The table lists density and volume per atom for 17 crystals of space group P-3m1 that contain ruthenium, calculated with PBE in VASP.

<table>
<tr><th>crystal</th><th>density (g/cm³)</th><th>volume per atom (Å³)</th></tr>
<tr><td>Hf2RuN3</td><td>12.5</td><td>11.07</td></tr>
<tr><td>RhRu5</td><td>12.2</td><td>13.81</td></tr>
<tr><td>Ru5Mo</td><td>11.8</td><td>14.11</td></tr>
<tr><td>CoRu5</td><td>11.7</td><td>13.33</td></tr>
<tr><td>CoRu</td><td>10.6</td><td>12.48</td></tr>
<tr><td>NiRu</td><td>10.6</td><td>12.56</td></tr>
<tr><td>ZrHfRuN3</td><td>10.2</td><td>11.19</td></tr>
<tr><td>Cu2Ru3</td><td>9.9</td><td>14.36</td></tr>
<tr><td>Ru2Ge3</td><td>8.7</td><td>16.09</td></tr>
<tr><td>Zr3HfRu2N6</td><td>8.5</td><td>11.96</td></tr>
<tr><td>Ni3RuSi2</td><td>8.0</td><td>11.55</td></tr>
<tr><td>Al3RhRu2</td><td>7.9</td><td>13.50</td></tr>
<tr><td>Ba3ZrRu2O9</td><td>6.8</td><td>13.82</td></tr>
<tr><td>Al3Ni2Ru</td><td>6.6</td><td>12.64</td></tr>
<tr><td>NiRu2Si6</td><td>5.4</td><td>14.59</td></tr>
<tr><td>Ni2RuSi6</td><td>5.1</td><td>13.98</td></tr>
<tr><td>Sc5RuN6</td><td>5.1</td><td>11.14</td></tr>
</table>

The volume per atom ranges from 11.07 Å³ for Hf2RuN3 to 16.09 Å³ for Ru2Ge3. In this table, volume per atom and density appear unrelated. The conversion is fixed: mean atomic mass in u, divided by volume per atom in Å³, multiplied by 1.6605, yields the density in g/cm³. Of the crystals listed, 4 contain nitrogen. Their mean volume per atom is 11.34 Å³, against 13.60 Å³ for the others. Similar volume per atom does not imply similar density: CoRu (12.48 Å³, 10.6 g/cm³) and Al3Ni2Ru (12.64 Å³, 6.6 g/cm³) are an example.